# Crystals that contain antimony: calculated minimum optical phonon frequency, transverse speed of sound and density of states near the Fermi level

The table below lists the calculated minimum optical phonon frequency, transverse speed of sound and density of states near the Fermi level of 10 crystals that contain antimony. All values were obtained with PBEsol in VASP 6.6.1.

| crystal | min. optical phonon at Γ (cm⁻¹) | transverse speed of sound (km/s) | DOS within 0.2 eV of the Fermi level (states/eV per atom) |
|---|---|---|---|
| TlCdSbS (R3m) | 27.25 | 1.5 | 0.079 |
| AlIn3Sb3P (R3m) | 40.41 | 2.1 | 0.432 |
| Cu3SbTe4 (P-43m) | 45.86 | 1.7 | 0.539 |
| Sn2SbI (P-6m2) | 50.47 | 1.6 | 0.175 |
| AgSbTe2 (R-3m) | 74.83 | 1.7 | 0.267 |
| GaSbP6 (R3m) | 79.42 | 2.7 | 0.200 |
| NbSb2 (C2/m) | 94.26 | 3.0 | 0.159 |
| ZrRuSb (half-Heusler) | 160.27 | 2.4 | 1.375 |
| FeNiSb (half-Heusler) | 168.23 | 1.8 | 1.884 |
| NbCoSb (half-Heusler) | 198.87 | 2.7 | 1.533 |

The values of the transverse speed of sound span from 1.5 km/s, found for TlCdSbS, to 3.0 km/s, found for NbSb2. There is a broad tendency for the transverse speed of sound to be higher in crystals whose minimum optical phonon frequency is higher. An exception is FeNiSb: its minimum optical phonon frequency is higher than that of GaSbP6 (168.23 cm⁻¹ against 79.42 cm⁻¹), yet its transverse speed of sound is lower (1.8 km/s against 2.7 km/s).